## A table of computed shear modulus, minimum optical phonon frequency and mean nearest-neighbour distance for crystals of space group Cm

We calculated the shear modulus, minimum optical phonon frequency and mean nearest-neighbour distance of 7 crystals of space group Cm with SevenNet-0. The runs were done in SevenNet 0.13.0. The table below collects the results.

```
crystal       shear modulus (GPa)  min. optical phonon at Γ (cm⁻¹)  mean nearest-neighbour distance (Å)
CoNi2PtSi8                     15                               35                                 2.32
Al3In3Sb4As2                   16                               37                                 2.65
Al4GaB3Sb8                     17                               42                                 2.43
MgSn4Se2S3                     18                               24                                 2.73
Mg5Se2S3                       20                               72                                 2.49
YAl3In2N6                      64                               86                                 1.98
Al6PN5                         68                              129                                 1.94
```

We observe a positive trend between the minimum optical phonon frequency and the shear modulus. Exceptions may occur. The trend does not hold for Al3In3Sb4As2 and MgSn4Se2S3. Al3In3Sb4As2 has a minimum optical phonon frequency of 37 cm⁻¹, which is higher than the 24 cm⁻¹ of MgSn4Se2S3. Its shear modulus of 16 GPa is still lower than the 18 GPa of MgSn4Se2S3. We separate the 4 crystals that contain aluminium from the rest. Their mean shear modulus is 41 GPa, against 18 GPa for the others.